For 8 crystals that contain scandium we calculated the volume per atom and density with r2SCAN in the unnamed plane-wave code, and the table collects those values. You get the mean atomic mass straight from the formula, so it isn't a calculated result.

| crystal | volume per atom (Å³) | density (g/cm³) | mean atomic mass (u) |
|---|---|---|---|
| Sc4InBP6 (P3m1) | 22.52 | 3.0 | 41 |
| CuScO2 (R-3m) | 12.71 | 4.6 | 35 |
| Sc4GaN5 (R-3m) | 10.97 | 4.8 | 32 |
| Sc4InN5 (C2/m) | 11.63 | 5.2 | 36 |
| ScGeBiTe2S2 (Pmm2) | 29.26 | 5.2 | 92 |
| La2ScInO6 (R-3) | 13.68 | 6.5 | 53 |
| YSc2In3N6 (I4mm) | 12.59 | 6.7 | 51 |
| ScPb2BiO6 (Amm2) | 14.59 | 8.7 | 76 |

A crystal with a larger volume per atom here usually also has a higher mean atomic mass, though it isn't a strict rule. Against the trend, Sc4InBP6 has a larger volume per atom than La2ScInO6, 22.52 Å³ against 13.68 Å³, and a mean atomic mass that is lower, 41 u against 53 u. Take the 3 crystals that contain nitrogen. Their mean volume per atom is 11.73 Å³. For the remaining crystals it's 18.55 Å³.